### Summary of mean nearest-neighbour distance and surface energy for films that contain cobalt

For 8 films that contain cobalt, the mean nearest-neighbour distance and surface energy were calculated with MACE-MPA-0 in MACE 0.3.16. The results are given in the following table.

| crystal | crystal structure | film | mean nearest-neighbour distance (Å) | surface energy (J/m²) |
|---|---|---|---|---|
| CoNi3Si4(001) | P2_1/m | 7.7 Å | 2.29 | 1.78 |
| CoRu(001) | Cmcm | 5.9 Å | 2.43 | 2.55 |
| Fe5Co(010) | Cmmm | 8.0 Å | 2.45 | 2.41 |
| BeCo(110) | CsCl type | 11.0 Å | 2.23 | 2.70 |
| MnCo2Pd(110) | P4mm | 3.9 Å | 2.38 | 1.79 |
| MnCoSb(110) | half-Heusler | 4.1 Å | 2.46 | 1.18 |
| CoCu3(110) | P4/mmm | 7.0 Å | 2.46 | 1.60 |
| FeCoPd2(110) | Pmmm | 6.6 Å | 2.60 | 1.60 |

In general, crystals with a higher surface energy have a smaller mean nearest-neighbour distance, although the relation is not strict. One exception is CoRu(001), compared with CoNi3Si4(001). Although the surface energy of CoRu(001) is higher (2.55 J/m² against 1.78 J/m²), its mean nearest-neighbour distance (2.43 Å) is larger than that of CoNi3Si4(001) (2.29 Å).